**Results for crystals of space group R-3m: mean nearest-neighbour distance and density**

For 8 crystals of space group R-3m, mean nearest-neighbour distance and density were calculated with PET-MAD-S 1.6 in UPET and are given in the table.

| crystal | mean nearest-neighbour distance (Å) | density (g/cm³) |
|---|---|---|
| Sr3Nb2O8 | 1.987 | 4.7 |
| YScN2 | 2.329 | 5.2 |
| Ti7CN6 | 2.120 | 5.3 |
| CsLuF4 | 2.316 | 6.0 |
| Nb4VC5 | 2.205 | 7.4 |
| TiZn2AuPd4 | 2.612 | 11.0 |
| ZrZn2AuPd4 | 2.696 | 11.1 |
| HfZn2AuPd4 | 2.685 | 12.3 |

The highest density was found for HfZn2AuPd4, at 12.3 g/cm³. The lowest density was that of Sr3Nb2O8, at 4.7 g/cm³. A tendency showed between density and mean nearest-neighbour distance: the two mostly rose together. Against this tendency, Nb4VC5 had a higher density than YScN2 (7.4 g/cm³ and 5.2 g/cm³) but a smaller mean nearest-neighbour distance (2.205 Å and 2.329 Å).